## Computed ionisation energy, minimum direct gap and electron affinity of films that contain indium

This memo covers 9 films that contain indium. For each one the table gives ionisation energy, minimum direct gap and electron affinity, as calculated with PBE+D3(BJ) in CP2K. All structures used here come from an earlier relaxation with PBEsol.

| crystal | crystal structure | film | ionisation energy (eV) | minimum direct gap (eV) | electron affinity (eV) |
|---|---|---|---|---|---|
| GaInP2(110) | Pmn2_1 | 7.1 Å | 4.4 | 1.09 | 3.38 |
| Ga2InAs3(110) | Cmc2_1 | 12.0 Å | 5.0 | 0.96 | 3.99 |
| Al4InP5(11-20) | R3m | 7.8 Å | 5.8 | 1.59 | 4.42 |
| InGaZnO4(11-20) | R3m | 6.6 Å | 6.4 | 1.74 | 4.74 |
| InN(110) | zinc blende | 7.1 Å | 5.3 | 0.68 | 4.60 |
| AlInO3(100) | C2/m | 12.6 Å | 6.7 | 2.60 | 4.17 |
| GaIn2As3(100) | I-4m2 | 4.2 Å | 5.0 | 1.15 | 3.87 |
| AlInP2(010) | Cm | 4.0 Å | 5.8 | 2.22 | 3.69 |
| Al2GaInN4(010) | Cm | 4.8 Å | 5.3 | 1.08 | 4.19 |

In most cases a higher ionisation energy goes along with a larger minimum direct gap. The trend breaks for InN(110) and GaInP2(110). With 5.3 eV against 4.4 eV, the ionisation energy of InN(110) is higher, while its minimum direct gap of 0.68 eV is smaller than the 1.09 eV of GaInP2(110). Likewise, Al2GaInN4(010) has a higher ionisation energy than GaIn2As3(100) (5.3 eV against 5.0 eV), but a minimum direct gap that is smaller (1.08 eV against 1.15 eV). Averaged over the 4 crystals that contain aluminium, the minimum direct gap is 1.87 eV. The others average 1.12 eV.